## Density and volume per atom: values for crystals that contain arsenic

The following entries cover 7 crystals that contain arsenic. Their density and volume per atom are calculated values, obtained with PBEsol+D3(BJ) in GPAW 26.7.0. The mean atomic mass requires no calculation beyond the formula itself.

```
crystal         structure  density (g/cm³)  volume per atom (Å³)  mean atomic mass (u)
In2AsP              P-4m2              5.4                 25.90                    84
GaInAs2             P-4m2              5.6                 24.73                    84
Ga2AsP              P-4m2              4.8                 21.22                    61
Al2AsP              P-4m2              3.1                 21.17                    40
Ga3Sb2As            P-4m2              5.7                 25.80                    88
AlGa2B3As3N3        P-62m              4.3                 15.04                    39
InAs          zinc blende              5.8                 27.23                    95
```

Of the crystals listed, InAs has the highest density, at 5.8 g/cm³, and Al2AsP the lowest, at 3.1 g/cm³. Crystals with a higher density tend to have a higher mean atomic mass as well, although the relation is not strict. One exception is AlGa2B3As3N3: its density of 4.3 g/cm³ is higher than the 3.1 g/cm³ of Al2AsP, but its mean atomic mass, 39 u, is lower than that of Al2AsP, 40 u. That Al2AsP is less dense than AlGa2B3As3N3 while having heavier atoms is explained entirely by the greater room its atoms occupy, 21.17 Å³ per atom compared with 15.04 Å³. Density is mean atomic mass over volume per atom. Among the entries, 3 crystals contain indium. Their mean density is 5.6 g/cm³, while that of the others is 4.5 g/cm³. For Al2AsP 3.1 g/cm³, Ga2AsP 4.8 g/cm³, In2AsP 5.4 g/cm³, where one element moves down its group, the density grows throughout.